Calculated work function and mean nearest-neighbour distance of films that contain silver

Each row of the table is one of 16 films that contain silver. The columns give the work function and mean nearest-neighbour distance. These are results of WC calculations in SIESTA.

| crystal | crystal structure | film | work function (eV) | mean nearest-neighbour distance (Å) |
|---|---|---|---|---|
| Al2NiAg(11-20) | R-3m | 5.6 Å | 4.10 | 2.487 |
| Cu3AgPt(001) | – | 13 Å, Ag at the surface | 4.08 | 2.562 |
| AgPdRh2(110) | – | 8 Å, Ag at the surface | 4.86 | 2.647 |
| Li3Ag(0001) | P6_3/mmc | 4.6 Å | 3.05 | 2.654 |
| AgW2(001) | Fmmm | 6.9 Å | 5.44 | 2.706 |
| AlAg5(10-10) | – | 7 Å, Al at the surface | 4.54 | 2.740 |
| AgPd2Sn(100) | – | 7 Å, Pd at the surface | 4.52 | 2.792 |
| BaAgAs(11-20) | P6_3/mmc | 6.8 Å | 3.36 | 2.813 |
| Ag5Au(10-10) | – | 7 Å, Au at the surface | 4.75 | 2.845 |
| InAg5(10-10) | – | 7 Å, In at the surface | 4.34 | 2.849 |
| CaCd3Ag2Au6(110) | – | 7 Å, Ag at the surface | 4.51 | 2.853 |
| ZrTiAg(001) | – | 12 Å, Ti at the surface | 3.15 | 2.859 |
| AgAu2Sn(100) | – | 7 Å, Au at the surface | 4.65 | 2.905 |
| Ag3Sn(0001) | P6_3/mmc | 4.7 Å | 4.38 | 2.949 |
| ZrHfAg(001) | – | 12 Å, Hf at the surface | 3.39 | 2.949 |
| Zr2Ag(001) | – | 12 Å, Zr at the surface | 3.11 | 2.970 |

Sort the crystals by work function. The mean nearest-neighbour distance then follows no clear trend. The mean nearest-neighbour distance ranges from 2.487 Å for Al2NiAg(11-20) to 2.970 Å for Zr2Ag(001).